Calculated maximum gap near the Fermi level and maximum atomic spin moment of point defects in crystals that contain magnesium

In a series of CP2K 2026.2 calculations with PBE, the maximum gap near the Fermi level and maximum atomic spin moment were determined for 11 point defects in crystals that contain magnesium, and the table summarizes the outcome. The crystal structures were taken from an earlier relaxation with r2SCAN.

```
crystal     crystal structure                                                    defect  max. gap near the Fermi level (eV)  max. spin moment of an atom (μB)
Mg6SbAs3                   Cm                Mg vacancy (site 6 of 6), cell of 29 atoms                                0.73                              0.00
Mg2Hf3O8               P6_3mc                              Hf vacancy, cell of 25 atoms                                4.12                              0.00
CaMg3H8                  Immm  H vacancy (next to 1 Ca, 1 H and 2 Mg), cell of 23 atoms                                2.03                              0.40
Mg2Al3GaO8               R-3m                              Al vacancy, cell of 27 atoms                                3.59                              0.57
CaMgF4                 I4_1md                                Au-doped, cell of 24 atoms                                2.25                              0.67
Mg2ZnO3                 P-3m1                                                   4.17% N                                1.47                              0.69
Mg2SiO4                 P-3m1                                 N-doped, cell of 42 atoms                                3.97                              0.77
Mg2SiGeN4                  Pc                                 C-doped, cell of 32 atoms                                2.25                              0.78
MgO                 rock salt                   far pair of N dopants, cell of 32 atoms                                3.81                              0.80
Mg2Zr3O8               P6_3mc                       Mg-on-Zr antisite, cell of 26 atoms                                3.04                              0.83
MgCr2O4              I4_1/amd                          H interstitial, cell of 29 atoms                                0.70                              3.64
```

The maximum gap near the Fermi level spans a range from 0.70 eV for the H interstitial in MgCr2O4 up to 4.12 eV for the Hf vacancy in Mg2Hf3O8. Across this table, the maximum atomic spin moment and the maximum gap near the Fermi level show no clear relation to each other. The mean maximum gap near the Fermi level amounts to 2.96 eV among the 7 crystals that contain oxygen and to 1.81 eV among the remaining ones.